The table lists the density and lattice parameter a of 7 crystals of space group R-3m, as calculated with PBE+U in GPAW 26.7.0. Values of mean atomic mass are taken from the formula and were not calculated.

```
crystal,density (g/cm³),mean atomic mass (u),a (Å)
AlCuSe2,4.5,62,3.786
AlAuO2,9.1,64,2.940
AlAgO2,6.1,42,2.924
NaCoO2,4.9,28,2.920
AlCuO2,4.9,31,2.894
CoAgO2,7.6,50,2.880
LiCoO2,4.9,24,2.846
```

Where the mean atomic mass is higher, the lattice parameter a is usually larger too. One exception is given by CoAgO2 and NaCoO2, with values of mean atomic mass of 50 u and 28 u and values of lattice parameter a of 2.880 Å and 2.920 Å. Here the crystal with the higher mean atomic mass, CoAgO2, has the smaller lattice parameter a. The lattice parameter a is largest for AlCuSe2 and smallest for LiCoO2, with values of 3.786 Å and 2.846 Å respectively.